Crystals that contain cadmium: shear modulus and Poisson's ratio

With LAMMPS 22 Jul 2025, the shear modulus and Poisson's ratio were computed at the Stillinger-Weber level for 13 crystals that contain cadmium, which are collected in the following table. The mean atomic mass is not a calculated result but follows directly from the chemical formula.

```
crystal             mean atomic mass (u)  shear modulus (GPa)  Poisson's ratio
Cd2SeS (Pmn2_1)                     84.0                 36.0           0.2399
ZnCd6S7 (Cm)                        68.9                 38.7           0.2431
Cd5TeS4 (R3m)                       81.8                 34.7           0.2506
Zn2Cd9HgS12 (Cm)                    72.0                 37.9           0.2527
Cd4TeSeS2 (P1)                      90.0                 31.2           0.2564
Cd7HgSe8 (P3m1)                    101.2                 29.4           0.2667
Cd5Te2Se2S (Imm2)                  100.7                 26.1           0.2733
CdHgSeS (I-4m2)                    106.0                 28.1           0.2922
Cd3Hg2Te3Se2 (R3m)                 127.9                 20.0           0.3111
Zn2CdTe3 (Cmc2_1)                  104.3                 20.2           0.3177
Cd2Hg3Te2Se3 (R3m)                 131.9                 19.5           0.3195
Zn5Cd2S7 (R3m)                      55.4                 32.8           0.3226
Zn2CdHg3Te6 (Cm)                   134.2                 17.3           0.3330
```

- Of all entries, Zn2CdHg3Te6 has the highest Poisson's ratio, at 0.3330, and Cd2SeS the lowest, at 0.2399.
- In general, a higher shear modulus goes with a lower Poisson's ratio in this table, although the relation does not hold for every pair.
- An exception to this tendency is Zn5Cd2S7: its shear modulus is higher than that of Cd5Te2Se2S (32.8 GPa against 26.1 GPa), yet its Poisson's ratio is higher (0.3226 against 0.2733).
- Of the crystals listed, 8 contain sulfur. Their mean Poisson's ratio is 0.2663, against 0.3096 for the remaining entries.